We list below the density of states near the Fermi level, surface energy, mean nearest-neighbour distance and work function of 16 films with (0001) faces. None of these numbers is measured: all come from PBEsol calculations run in GPAW.

\begin{tabular}{lrrrrrr}
\hline
crystal & crystal structure & film & DOS within 0.2 eV of the Fermi level (states/eV per atom) & surface energy (J/m²) & mean nearest-neighbour distance (Å) & work function (eV) \\
\hline
TaCo3(0001) & R-3m & 16.4 Å & 1.261 & 3.1 & 2.467 & 5.12 \\
Cu(0001) & hcp & 12.5 Å & 0.335 & 1.6 & 2.521 & 4.98 \\
Ir3W(0001) & P6\_3/mmc & 4.4 Å & 1.170 & 2.9 & 2.558 & 5.32 \\
Ru(0001) & hcp & 10.6 Å & 1.137 & 3.0 & 2.585 & 5.07 \\
GaRu3(0001) & P6\_3/mmc & 10.8 Å & 1.315 & 1.9 & 2.602 & 4.84 \\
NbGe2(0001) & P6\_222 & 11.3 Å & 0.775 & 2.0 & 2.624 & 4.26 \\
Li3Ga2(0001) & R-3m & 18.4 Å & 0.356 & 1.9 & 2.625 & 4.33 \\
Zn(0001) & hcp & 11.6 Å & 0.189 & 0.5 & 2.635 & 4.27 \\
Ti(0001) & hcp & 11.6 Å & 1.441 & 2.2 & 2.751 & 4.56 \\
LuAl3(0001) & P6\_3/mmc & 9.2 Å & 0.640 & 1.4 & 2.827 & 4.08 \\
Ag(0001) & hcp & 4.7 Å & 0.292 & 1.0 & 2.841 & 4.71 \\
Al(0001) & hcp & 11.7 Å & 0.423 & 0.9 & 2.844 & 4.18 \\
Ti3In(0001) & P6\_3/mmc & 7.1 Å & 2.192 & 2.0 & 2.849 & 4.26 \\
Ge(0001) & hcp & 12.5 Å & 0.535 & 0.6 & 2.896 & 4.25 \\
Cd(0001) & hcp & 15.9 Å & 0.223 & 0.4 & 2.994 & 4.03 \\
Zr(0001) & hcp & 15.4 Å & 1.298 & 1.8 & 3.069 & 4.29 \\
\hline
\end{tabular}

The density of states near the Fermi level ranges from 0.189 states/eV per atom for Zn(0001) up to 2.192 states/eV per atom for Ti3In(0001). As a rule of thumb, a higher density of states near the Fermi level goes with a higher surface energy in this table, with some exceptions. GaRu3(0001) and Ru(0001) go against the tendency. Although the density of states near the Fermi level of GaRu3(0001) is higher (1.315 states/eV per atom versus 1.137 states/eV per atom), its surface energy is lower than that of Ru(0001) (1.9 J/m² versus 3.0 J/m²).